Crystals of four elements: Poisson's ratio, Young's modulus, elastic constant C33 and bulk modulus

Below, 11 crystals of four elements are listed together with their Poisson's ratio, Young's modulus, elastic constant C33 and bulk modulus. All values were computed in MACE 0.3.16 with MACE-MPA-0+D3(BJ).

| crystal | Poisson's ratio | Young's modulus (GPa) | C33 (GPa) | bulk modulus (GPa) |
|---|---|---|---|---|
| ZrCdAu6S6 (R3) | 0.3172 | 35 | 55 | 32 |
| RbLiNb2O6 (R3) | 0.2655 | 53 | 18 | 38 |
| La2MnCdO6 (R-3) | 0.4230 | 65 | 220 | 141 |
| Al4GaSb4P (R3m) | 0.3178 | 70 | 118 | 64 |
| BaSrSO (P4/mmm) | 0.2539 | 81 | 101 | 55 |
| BaHfP2O8 (P-3m1) | 0.2619 | 98 | 74 | 68 |
| Al2GaInP4 (P-4m2) | 0.3066 | 105 | 123 | 90 |
| YScCO (P6_3mc) | 0.3263 | 142 | 203 | 136 |
| Y2GaInO6 (P-6m2) | 0.3263 | 168 | 232 | 161 |
| Y2ScAlO6 (P-6m2) | 0.3113 | 178 | 239 | 157 |
| Ce2AlGaO6 (R-3) | 0.3086 | 205 | 321 | 178 |

With 205 GPa, Ce2AlGaO6 has the highest Young's modulus of all entries, whereas the Young's modulus of ZrCdAu6S6, 35 GPa, is the lowest. Bulk modulus and Young's modulus are positively correlated in this set: crystals whose bulk modulus is higher mostly have a higher Young's modulus. The trend does not hold for La2MnCdO6 and BaHfP2O8. Although the bulk modulus of La2MnCdO6, 141 GPa, is higher than that of BaHfP2O8, 68 GPa, the Young's modulus of La2MnCdO6 (65 GPa) is lower than that of BaHfP2O8 (98 GPa).